### Calculated density, bulk modulus and band gap of crystals with the half-Heusler structure

Here we give the density, bulk modulus and band gap of 7 crystals with the half-Heusler structure. The values come from vdW-DF-C09 calculations in SIESTA.

```
crystal,density (g/cm³),bulk modulus (GPa),band gap (eV)
LiZnP,3.7,70.91,1.3
HfNF,10.4,206.55,3.8
LiGaGe,4.6,53.98,0.0
LiZnN,4.9,161.80,0.6
ZrNF,6.0,213.40,3.1
SnNF,6.8,139.75,0.0
HfPtSi,12.0,183.08,1.3
```

The bulk modulus is highest for ZrNF (213.40 GPa) and lowest for LiGaGe (53.98 GPa). As a rule, the bulk modulus is higher where the band gap is larger. The rule does not always hold. Compare LiZnP and LiZnN: band gap 1.3 eV and 0.6 eV, bulk modulus 70.91 GPa and 161.80 GPa. Here the crystal with the larger band gap has the lower bulk modulus, against the trend. Split the table in two. The 3 crystals that contain lithium have a mean bulk modulus of 95.56 GPa. The remaining ones average 185.69 GPa.